For 17 crystals of space group C222, the table gives density of states near the Fermi level, mean nearest-neighbour distance and formation energy. The values come from r2SCAN calculations run in the unnamed plane-wave code.

```
crystal      DOS within 0.2 eV of the Fermi level (states/eV per atom)  mean nearest-neighbour distance (Å)  formation energy (eV/atom)
AuSn2Sb2                                                           0.4                               2.8319                      0.1182
AgAuSn8                                                            0.4                               2.8970                      0.0888
CuAuSn8                                                            0.4                               2.7962                      0.0765
ZnPtSn8                                                            0.4                               2.8169                     -0.0134
CuAgSn8                                                            0.4                               2.7933                      0.1344
Ti2VGe6                                                            0.4                               2.6241                     -0.3035
Nb2CrSi6                                                           0.4                               2.5037                     -0.3700
AuPdSn8                                                            0.4                               2.8136                     -0.0639
NiAuSn8                                                            0.4                               2.7274                      0.0088
AuPtSn8                                                            0.4                               2.8171                     -0.0944
In2AuSn2                                                           0.4                               2.8700                     -0.0811
Ti2VSi4Ge2                                                         0.3                               2.5503                     -0.4128
Ga8AuSb                                                            0.3                               2.6292                      0.0161
Ti2NbSi4Ge2                                                        0.3                               2.5671                     -0.4620
Ti2MoSi4Ge2                                                        0.3                               2.5467                     -0.4217
Ti2TaSi4Ge2                                                        0.3                               2.5643                     -0.4329
Ti2WSi6                                                            0.3                               2.5341                     -0.4694
```

At the top of the range in mean nearest-neighbour distance stands AgAuSn8 with 2.8970 Å. At the bottom stands Nb2CrSi6 with 2.5037 Å. Crystals with a larger mean nearest-neighbour distance mostly have a higher formation energy as well.

The trend does not hold for In2AuSn2 and CuAgSn8. Although the mean nearest-neighbour distance of In2AuSn2 is larger (2.8700 Å versus 2.7933 Å), its formation energy is lower (-0.0811 eV/atom versus 0.1344 eV/atom). The mean nearest-neighbour distance barely separates Ti2VGe6 (2.6241 Å) from Ga8AuSb (2.6292 Å), whereas the formation energy does: -0.3035 eV/atom against 0.0161 eV/atom.